### Results for films with (010) faces: density of states near the Fermi level and work function

Below are the density of states near the Fermi level and work function of 12 films with (010) faces. All values were calculated at the BLYP level with SIESTA. These values refer to structures relaxed beforehand with PBEsol.

```
crystal        crystal structure    film  DOS within 0.2 eV of the Fermi level (states/eV per atom)  work function (eV)
HfTi2CN2(010)               Imm2   4.3 Å                                                       0.45                 2.2
Ni4SiGe(010)              Pmn2_1  10.0 Å                                                       0.61                 4.1
ZrP2(010)                   Pnma   5.2 Å                                                       0.24                 3.6
TiVO4(010)                  Cmmm  13.0 Å                                                       0.36                 5.0
Ta3Mo2(010)                 Fmmm   4.6 Å                                                       1.31                 3.8
PdPtGe2(010)              Pmc2_1   6.1 Å                                                       0.48                 4.4
HfTiSi4(010)                Amm2   5.4 Å                                                       0.76                 3.9
AgAu2Pt3(010)               Amm2   5.5 Å                                                       0.75                 5.0
ZrTaC2(010)                 C2/m   6.4 Å                                                       0.53                 3.0
NiCu2Pt(010)                  Cm   7.9 Å                                                       0.91                 4.1
FeNiPd(010)                 Imm2   3.5 Å                                                       1.24                 4.1
TiTaSi4(010)                Amm2   7.1 Å                                                       0.47                 4.0
```

ZrP2(010) shows the lowest density of states near the Fermi level (0.24 states/eV per atom), and Ta3Mo2(010) the highest (1.31 states/eV per atom). The density of states near the Fermi level and the work function vary largely independently of each other in these data. Of the crystals listed, 3 contain nickel. Their mean density of states near the Fermi level is 0.92 states/eV per atom, while the others have a mean of 0.59 states/eV per atom.